The following 6 crystals of space group P-4m2 were calculated with AM05+U in VASP 6.6.1, and the table gives their band gap and lattice parameter a.

| crystal | band gap (eV) | a (Å) |
|---|---|---|
| MgMnS2 | 3.167 | 3.9971 |
| MgMnSe2 | 2.478 | 4.2020 |
| Gd2O3 | 1.452 | 3.8075 |
| Al2O3 | 0.264 | 3.2917 |
| Ni2AsBr | 0.172 | 3.2924 |
| In2O3 | 0.000 | 3.6923 |

The largest band gap in the table belongs to MgMnS2 (3.167 eV), the smallest to In2O3 (0.000 eV). A larger band gap mostly goes with a larger lattice parameter a in this set.

The tendency does not hold for Al2O3 compared with In2O3. With a larger band gap (0.264 eV, against 0.000 eV for In2O3), Al2O3 has a smaller lattice parameter a, 3.2917 Å against 3.6923 Å. The mean band gap is 0.572 eV over the 3 crystals that contain oxygen and 1.939 eV over all other entries.